Calculated lattice parameter b, volume per atom and density of states near the Fermi level of crystals of space group Immm that contain nitrogen

For 13 crystals of space group Immm that contain nitrogen, the lattice parameter b, volume per atom and density of states near the Fermi level were calculated with PBEsol, using SIESTA, and are collected in the following table. The column with the mean atomic mass is given by the formula alone and is not a calculated result.

| crystal | mean atomic mass (u) | b (Å) | volume per atom (Å³) | DOS within 0.2 eV of the Fermi level (states/eV per atom) |
|---|---|---|---|---|
| Hf3CN2 | 96 | 4.534 | 11.730 | 0.25 |
| InBi2N3 | 96 | 5.051 | 15.511 | 0.09 |
| ZrHf4N5 | 88 | 4.516 | 11.523 | 0.28 |
| TaNb2N3 | 68 | 4.390 | 10.616 | 0.45 |
| Zr2HfN3 | 67 | 4.540 | 11.723 | 0.31 |
| Zr2HfCN2 | 67 | 4.575 | 12.030 | 0.27 |
| Zr2NbCN2 | 53 | 4.501 | 11.668 | 0.33 |
| Zr2VCN2 | 46 | 4.416 | 11.101 | 0.48 |
| Zr2Ti2NbN5 | 44 | 4.417 | 10.672 | 0.40 |
| ZrV4N5 | 37 | 4.221 | 9.298 | 0.72 |
| ZrTi4N5 | 35 | 4.307 | 9.922 | 0.39 |
| Cr3CN2 | 33 | 4.029 | 8.375 | 0.77 |
| Ti3CN2 | 31 | 4.238 | 9.559 | 0.35 |

The volume per atom is largest for InBi2N3 (15.511 Å³) and smallest for Cr3CN2 (8.375 Å³). The volume per atom and the lattice parameter b broadly rise together: the crystals with a larger volume per atom mostly have a larger lattice parameter b. This does not hold for Hf3CN2 and Zr2HfN3. The volume per atom of Hf3CN2 is larger (11.730 Å³ against 11.723 Å³), but its lattice parameter b is smaller, at 4.534 Å against 4.540 Å.